Below you will find 13 crystals of space group Cm. Their density, mean nearest-neighbour distance and formation energy were computed with PET-OMat-S in UPET. The mean atomic mass does not come out of the calculations but follows from the chemical formula.

| crystal | density (g/cm³) | mean nearest-neighbour distance (Å) | mean atomic mass (u) | formation energy (eV/atom) |
|---|---|---|---|---|
| GaIn4Sb5 | 5.4 | 2.803 | 114 | -0.1117 |
| Al3Ga2InTe6 | 5.7 | 2.885 | 92 | -0.2496 |
| YNb | 6.1 | 2.920 | 91 | 0.2785 |
| KScAl2Au2 | 6.6 | 2.699 | 89 | -0.2615 |
| Si2Ge5Sn5 | 5.0 | 2.549 | 84 | 0.0802 |
| TaNb3As2N2 | 9.2 | 2.363 | 80 | -0.6537 |
| Zn3CdSe4 | 5.2 | 2.509 | 78 | -0.6727 |
| Li4SiGeTe6 | 4.0 | 2.618 | 75 | -0.5354 |
| Zn3HgS4 | 5.0 | 2.387 | 66 | -0.6208 |
| Zn4Al5Au | 5.6 | 2.620 | 59 | 0.0000 |
| Ga4AsN3 | 5.7 | 2.046 | 49 | -0.1851 |
| Al5As3P2 | 3.1 | 2.423 | 42 | -0.5351 |
| Si7SnC4 | 3.6 | 2.001 | 30 | 0.3520 |

Knowing the formation energy of one of these crystals tells you little about its mean nearest-neighbour distance. The formation energy ranges from -0.6727 eV/atom for Zn3CdSe4 up to 0.3520 eV/atom for Si7SnC4.